For 13 crystals that contain tin, the minimum direct gaps were calculated with LDA, using GPAW, and are listed in the table. The crystal structures had been relaxed with rev-vdW-DF2 before these calculations. Unlike the other columns, the mean atomic mass is taken from the formula, not calculated.

| crystal | mean atomic mass (u) | minimum direct gap (eV) |
|---|---|---|
| SnPbTeSe (Pmn2_1) | 133 | 0.53 |
| CdSnTeSe (Pmn2_1) | 109 | 0.76 |
| SnSe (Cmcm) | 99 | 0.23 |
| Ge2Sn2Te2SeS (Pm) | 94 | 0.37 |
| SnBr2 (CdI2 type) | 93 | 1.79 |
| Zr2Sn2Se7S (P3m1) | 84 | 0.72 |
| SnS (Pnma) | 75 | 0.85 |
| SnO (P4/nmm) | 67 | 1.98 |
| BaSn2PbF8 (C2/m) | 61 | 3.91 |
| CdGe2SnO4 (Cm) | 55 | 1.09 |
| ZnSnO2 (P4mm) | 54 | 1.88 |
| SiSnP2 (R3m) | 52 | 1.12 |
| MgGe2SnO4 (Cm) | 44 | 1.42 |

The minimum direct gap is largest for BaSn2PbF8 and smallest for SnSe, with values of 3.91 eV and 0.23 eV. As a rule, the mean atomic mass is lower where the minimum direct gap is larger, though the trend is not strict. Compare SnO with SiSnP2: the minimum direct gap is 1.98 eV for SnO and 1.12 eV for SiSnP2, so SnO has the larger minimum direct gap. Its mean atomic mass, however, is higher, 67 u against 52 u. The 5 crystals that contain selenium have a mean minimum direct gap of 0.52 eV, while the others have a mean of 1.76 eV.